We calculated band gap and effective electron mass for 8 crystals of space group F-43m that contain sulfur. The runs used PBE in GPAW. Results are in the table. Note on the mass column: it is taken from the formula and was not calculated.

```
crystal	band gap (eV)	mean atomic mass (u)	electron mass (mₑ)
CaZnCr4S8	1.00	40.7	0.54
ZnSO4	4.27	26.9	0.51
K2ZrZnS4	1.69	45.4	0.50
GaCo4AuS8	0.52	54.2	0.49
MgZnAl4S8	2.51	32.4	0.42
Al5AgS8	1.26	35.7	0.21
Al5AuS8	1.00	42.0	0.21
ZnIn4HgS8	0.72	70.1	0.08
```

The trend is negative. Crystals whose mean atomic mass is higher usually show a smaller band gap. The trend fails for K2ZrZnS4 and CaZnCr4S8. Of the two, K2ZrZnS4 has the higher mean atomic mass, at 45.4 u against 40.7 u. Yet its band gap of 1.69 eV is larger than the 1.00 eV of CaZnCr4S8. ZnSO4 has the largest band gap in the table, at 4.27 eV. GaCo4AuS8 has the smallest, at 0.52 eV.

Caveat: a calculated result does not mean the crystal can be made. Some of these crystals exist only on paper.